We take 10 crystals that contain oxygen and compare their mean nearest-neighbour distance, density and maximum atomic spin moment, calculated with PBEsol using VASP. Unlike the other columns, the mean atomic mass is fixed by the formula rather than calculated.

| crystal | mean nearest-neighbour distance (Å) | density (g/cm³) | max. spin moment of an atom (μB) | mean atomic mass (u) |
|---|---|---|---|---|
| BaMoP2O8 (P-3m1) | 1.69 | 4.04 | 1.6 | 35.27 |
| Gd2Ti2O7 (Fd-3m) | 2.02 | 6.67 | 6.8 | 47.48 |
| BaTi3O6 (P4/mmm) | 2.07 | 5.33 | 1.4 | 37.69 |
| FeCoO2 (P4/mmm) | 2.09 | 6.51 | 3.7 | 36.69 |
| FeRuO3 (R3c) | 1.94 | 6.98 | 2.8 | 40.98 |
| Sr2FeSeO6 (Fm-3m) | 2.10 | 5.71 | 3.5 | 40.61 |
| FeCoSb2O6 (R3) | 1.96 | 6.61 | 3.6 | 45.43 |
| Ca3Mn2O7 (Cmc2_1) | 1.99 | 4.32 | 2.6 | 28.51 |
| Nd2BiO2 (I4/mmm) | 2.54 | 8.36 | 2.9 | 105.89 |
| GdNbO4 (C2/c) | 1.96 | 7.00 | 6.8 | 52.36 |

Looking at density, the range runs from 4.04 g/cm³ for BaMoP2O8 up to 8.36 g/cm³ for Nd2BiO2. A higher density usually comes with a higher mean atomic mass here, with some exceptions. FeCoO2 breaks this: its density is higher than that of BaTi3O6, 6.51 g/cm³ against 5.33 g/cm³, yet its mean atomic mass is lower, 36.69 u against 37.69 u. Why is BaTi3O6 less dense than FeCoO2 when its atoms are heavier? Density is mean atomic mass over volume per atom. The volume per atom of BaTi3O6 is 11.74 Å³, against 9.36 Å³ for FeCoO2, and that more than cancels the extra mass.